Table of density and lattice parameter a for crystals of space group I4/mmm that contain oxygen

Here 7 crystals of space group I4/mmm that contain oxygen are listed with density and lattice parameter a. These values were calculated in the chgnet package with CHGNet 0.3.0. The column of mean atomic mass needs no calculation. The formula fixes it.

| crystal | density (g/cm³) | a (Å) | mean atomic mass (u) |
|---|---|---|---|
| Ce2ZrO6 | 6.7 | 3.78 | 51.9 |
| Sr2MnO4 | 5.2 | 3.87 | 42.0 |
| Sr2VO4 | 5.0 | 3.89 | 41.5 |
| Sr2RhO4 | 5.7 | 3.95 | 48.9 |
| La2CuO4 | 6.6 | 4.01 | 57.9 |
| Sr3Hf2O7 | 6.8 | 4.13 | 61.0 |
| Ba2HfO4 | 7.1 | 4.20 | 73.9 |

In most pairs of crystals, the one with the higher mean atomic mass also has the larger lattice parameter a. Compare Ce2ZrO6 with Sr2VO4. The mean atomic mass of Ce2ZrO6 is higher: 51.9 u against 41.5 u. The lattice parameter a of Ce2ZrO6 is smaller: 3.78 Å against 3.89 Å. Of the crystals in the table, Ba2HfO4 has the largest lattice parameter a, at 4.20 Å. The smallest lattice parameter a belongs to Ce2ZrO6, at 3.78 Å.